This table holds density, formation energy and volume per atom for 17 crystals of space group P-6m2. The calculations used WC as implemented in SIESTA.

<table>
<tr><th>crystal</th><th>density (g/cm³)</th><th>formation energy (eV/atom)</th><th>volume per atom (Å³)</th></tr>
<tr><td>YAgO2</td><td>6.0</td><td>-2.121</td><td>15.71</td></tr>
<tr><td>AlGaIn2O6</td><td>6.2</td><td>-2.093</td><td>11.39</td></tr>
<tr><td>HfNbN2</td><td>11.3</td><td>-1.790</td><td>11.00</td></tr>
<tr><td>KMg4AsO3</td><td>2.7</td><td>-1.729</td><td>17.88</td></tr>
<tr><td>KZn4AsO3</td><td>4.8</td><td>-0.987</td><td>16.27</td></tr>
<tr><td>Hf6AlSiC4</td><td>11.1</td><td>-0.939</td><td>14.69</td></tr>
<tr><td>Ti6AlSiC4</td><td>4.4</td><td>-0.922</td><td>12.21</td></tr>
<tr><td>Zr6AlSiC4</td><td>5.9</td><td>-0.902</td><td>15.34</td></tr>
<tr><td>SnPF</td><td>5.7</td><td>-0.626</td><td>16.38</td></tr>
<tr><td>W2MoN3</td><td>13.8</td><td>-0.566</td><td>10.16</td></tr>
<tr><td>La2Be3As4</td><td>4.7</td><td>-0.503</td><td>23.58</td></tr>
<tr><td>Ru7Si4</td><td>8.8</td><td>-0.195</td><td>14.11</td></tr>
<tr><td>BaYMg4</td><td>3.2</td><td>-0.064</td><td>28.26</td></tr>
<tr><td>Al3Ag</td><td>4.8</td><td>-0.032</td><td>16.41</td></tr>
<tr><td>Al3Cd</td><td>4.6</td><td>0.055</td><td>17.64</td></tr>
<tr><td>Cu3Au</td><td>12.1</td><td>0.106</td><td>13.27</td></tr>
<tr><td>TlSb2P3</td><td>5.3</td><td>0.322</td><td>28.05</td></tr>
</table>

The volume per atom and the density mostly run against each other: a larger volume per atom usually means a lower density. Not all crystals follow this. SnPF has a larger volume per atom than Ti6AlSiC4, 16.38 Å³ against 12.21 Å³. Its density, 5.7 g/cm³, is still higher than the 4.4 g/cm³ of Ti6AlSiC4.

Why is SnPF denser than Ti6AlSiC4 when its volume per atom is larger? Its mean atomic mass is higher: 56.2 u against 32.5 u. Density is mean atomic mass over volume per atom. Across the table, the volume per atom ranges from 10.16 Å³ for W2MoN3 to 28.26 Å³ for BaYMg4. The volume per atom follows no single direction down the group. The values are Ti6AlSiC4 12.21 Å³, Zr6AlSiC4 15.34 Å³, Hf6AlSiC4 14.69 Å³.